This table collects our MACE-MPA-0 results for the shear modulus, Debye temperature and lattice parameter a of 7 crystals of space group Pm-3. We run all calculations in MACE.

<table>
<tr><th>crystal</th><th>shear modulus (GPa)</th><th>elastic Debye temperature (K)</th><th>a (Å)</th></tr>
<tr><td>Nb6InCd</td><td>54.30</td><td>312.9</td><td>5.3138</td></tr>
<tr><td>Nb6ZnSn</td><td>55.51</td><td>323.5</td><td>5.2614</td></tr>
<tr><td>V6NiCu</td><td>56.46</td><td>406.3</td><td>4.6768</td></tr>
<tr><td>V6NiSi</td><td>75.24</td><td>487.5</td><td>4.6590</td></tr>
<tr><td>Ta6RhIr</td><td>91.61</td><td>303.9</td><td>5.1390</td></tr>
<tr><td>RhIrW6</td><td>105.22</td><td>318.0</td><td>4.9630</td></tr>
<tr><td>Cr6AlGa</td><td>113.56</td><td>580.3</td><td>4.6134</td></tr>
</table>

The lattice parameter a tends to fall as the shear modulus rises: where the shear modulus is higher, the lattice parameter a is mostly smaller. Ta6RhIr and V6NiCu go against this tendency. The shear modulus of Ta6RhIr is higher (91.61 GPa against 56.46 GPa), yet its lattice parameter a is larger (5.1390 Å against 4.6768 Å). Of all entries, Cr6AlGa shows the highest shear modulus (113.56 GPa) and Nb6InCd the lowest shear modulus (54.30 GPa).